### Computed density of states near the Fermi level and defect formation energy of oxygen interstitials

The table summarizes the density of states near the Fermi level and defect formation energy computed for 14 oxygen interstitials, using the r2SCAN method as implemented in VASP 6.6.1.

```
crystal   crystal structure                            defect  DOS within 0.4 eV of the Fermi level (states/eV per atom)  defect formation energy (eV)
HfNbC2                 R-3m  O interstitial, cell of 29 atoms                                                      0.240                         1.073
YbSi                   Cmcm  O interstitial, cell of 33 atoms                                                      0.255                        -4.764
ZrTa4C5                C2/m  O interstitial, cell of 31 atoms                                                      0.256                         1.479
Ca3LaSi8              P-4m2  O interstitial, cell of 25 atoms                                                      0.267                        -3.430
WB                 I4_1/amd  O interstitial, cell of 33 atoms                                                      0.285                         2.490
Zr2CO                P4/mmm  O interstitial, cell of 33 atoms                                                      0.303                        -2.054
YGa3Pt                I-4m2  O interstitial, cell of 26 atoms                                                      0.337                        -2.509
W3Mo5N8                  Pm  O interstitial, cell of 33 atoms                                                      0.366                         2.858
TiN               rock salt  O interstitial, cell of 33 atoms                                                      0.416                         2.158
CuPt2W               P4/mmm  O interstitial, cell of 33 atoms                                                      0.502                         1.302
RuO2                 rutile  O interstitial, cell of 25 atoms                                                      0.575                         5.129
NbPt8                I4/mmm  O interstitial, cell of 28 atoms                                                      0.739                         1.933
Ta8W                 I4/mmm  O interstitial, cell of 28 atoms                                                      0.955                        -3.192
Zr3Ag            Cu3Au type  O interstitial, cell of 33 atoms                                                      1.099                        -5.875
```

The defect formation energy and the density of states near the Fermi level of the listed crystals do not appear to be correlated in any clear way. For the 3 crystals that contain carbon, the density of states near the Fermi level averages 0.266 states/eV per atom, against 0.527 states/eV per atom for all other entries. Among the crystals listed, the O interstitial in Zr3Ag exhibits the highest density of states near the Fermi level, at 1.099 states/eV per atom, while the O interstitial in HfNbC2 exhibits the lowest, at 0.240 states/eV per atom.

The defects considered are neutral, and the pure elements serve as reference for the exchanged atoms in their energies.